The table lists 8 point defects in crystals that contain nitrogen together with their maximum shift of a host atom, outward shift of the neighbours and defect formation energy, as calculated with PBEsol in VASP.

| crystal | crystal structure | defect | max. shift of a host atom (Å) | mean outward shift of neighbours (Å) | defect formation energy (eV) |
|---|---|---|---|---|---|
| ScAlInN3 | P3m1 | Sc-on-Al antisite, −1.5% biaxial strain in the (0001) plane, cell of 24 atoms | 0.09 | 0.1 | -1.133 |
| Y3Sc2InN6 | Pmm2 | N vacancy (site 4 of 6), cell of 23 atoms | 0.12 | 0.0 | 2.423 |
| InAlN2 | P3m1 | Al vacancy (site 1 of 3), cell of 35 atoms | 0.50 | 0.4 | 7.989 |
| ZrHf2TiN4 | P2/m | Hf vacancy (site 2 of 2), cell of 31 atoms | 0.13 | 0.1 | 2.612 |
| CrMoN2 | P6_3/mmc | Cr vacancy, cell of 31 atoms | 0.08 | 0.0 | 0.473 |
| TaBiSN2 | P-6m2 | Bi vacancy, cell of 29 atoms | 0.37 | 0.3 | 2.171 |
| GaAl3N4 | P-43m | Ga-on-Al antisite, cell of 32 atoms | 0.05 | 0.0 | 1.771 |
| ZrHfTiN3 | P3m1 | Zr-on-Hf antisite, cell of 24 atoms | 0.03 | 0.0 | 0.118 |

Where the maximum shift of a host atom is larger, the outward shift of the neighbours is usually larger too. The trend does not hold for the N vacancy in Y3Sc2InN6 compared with the Sc-on-Al antisite in ScAlInN3. With 0.12 Å against 0.09 Å, the N vacancy in Y3Sc2InN6 has the larger maximum shift of a host atom, but its outward shift of the neighbours of 0.0 Å is smaller than that of the Sc-on-Al antisite in ScAlInN3, which is 0.1 Å. Of the crystals in the table, the Al vacancy in InAlN2 has the largest maximum shift of a host atom, at 0.50 Å, and the Zr-on-Hf antisite in ZrHfTiN3 the smallest, at 0.03 Å. All defects here are neutral. Their energies refer to atoms exchanged with the pure elements.